### Films with (010) faces: ionisation energy, surface energy, electron affinity and band gap

This table holds calculated values of ionisation energy, surface energy, electron affinity and band gap for 9 films with (010) faces. The calculations used PBE and were run in Quantum ESPRESSO 7.5.

| crystal | crystal structure | film | ionisation energy (eV) | surface energy (J/m²) | electron affinity (eV) | band gap (eV) |
|---|---|---|---|---|---|---|
| Sc2BiN3(010) | Immm | 7.2 Å | 3.5 | 0.63 | 3.03 | 0.5 |
| Au2S3(010) | Fdd2 | 10.8 Å | 5.2 | 0.35 | 4.89 | 0.3 |
| Y2O3(010) | Pbcn | 5.8 Å | 5.4 | 1.34 | 2.67 | 2.7 |
| Mg2TeS(010) | Cm | 10.8 Å | 5.6 | 0.32 | 3.30 | 2.3 |
| ScHO2(010) | Pnma | 8.1 Å | 5.6 | 1.29 | 1.81 | 3.8 |
| GeSe2(010) | Fdd2 | 10.1 Å | 5.8 | 0.20 | 4.77 | 1.1 |
| MgZn3O4(010) | Cm | 8.2 Å | 5.9 | 1.00 | 4.19 | 1.8 |
| Sn3PbO8(010) | Cmmm | 10.4 Å | 7.2 | 0.84 | 6.93 | 0.3 |
| SrMgF4(010) | Cmc2_1 | 14.7 Å | 7.9 | 0.36 | 1.63 | 6.3 |

Crystals that contain magnesium (3 in the table) reach a mean band gap of 3.5 eV, compared with 1.4 eV for the rest. Crystals with a larger band gap mostly have a smaller electron affinity. Compare MgZn3O4(010) and Sc2BiN3(010): the band gap is 1.8 eV for MgZn3O4(010) and 0.5 eV for Sc2BiN3(010), while the electron affinity is 4.19 eV and 3.03 eV. Against the tendency, the electron affinity of MgZn3O4(010) is larger.